Below are the volume per atom and Fermi velocity of 9 crystals that contain tin. Each value was computed with rSCAN in VASP.

| crystal | structure | volume per atom (Å³) | mean Fermi velocity (×10⁵ m/s) |
|---|---|---|---|
| Ge3Sn | Fm-3m | 20.73 | 11.40 |
| Mg3Sn | Cu3Au type | 22.07 | 9.82 |
| InNi2Sn | Heusler | 15.32 | 8.56 |
| Au2PdSn | Heusler | 17.98 | 8.09 |
| Ni2AuSn | Heusler | 14.40 | 7.10 |
| Ni2CuSn | Heusler | 12.93 | 6.61 |
| Ni2PdSn | Heusler | 13.72 | 6.03 |
| MnCo2Sn | Heusler | 13.11 | 5.16 |
| Fe3Sn | Fm-3m | 13.66 | 3.09 |

No crystal in the table exceeds the volume per atom of Mg3Sn, which is 22.07 Å³, and none falls below that of Ni2CuSn, which is 12.93 Å³. Crystals with a higher Fermi velocity tend to have a larger volume per atom.

Ni2CuSn and Fe3Sn run against this tendency. Although the Fermi velocity of Ni2CuSn is higher, 6.61 ×10⁵ m/s as against 3.09 ×10⁵ m/s, its volume per atom (12.93 Å³) is smaller than that of Fe3Sn (13.66 Å³). The 4 crystals that contain nickel have a mean volume per atom of 14.09 Å³. For the others the mean is 17.51 Å³.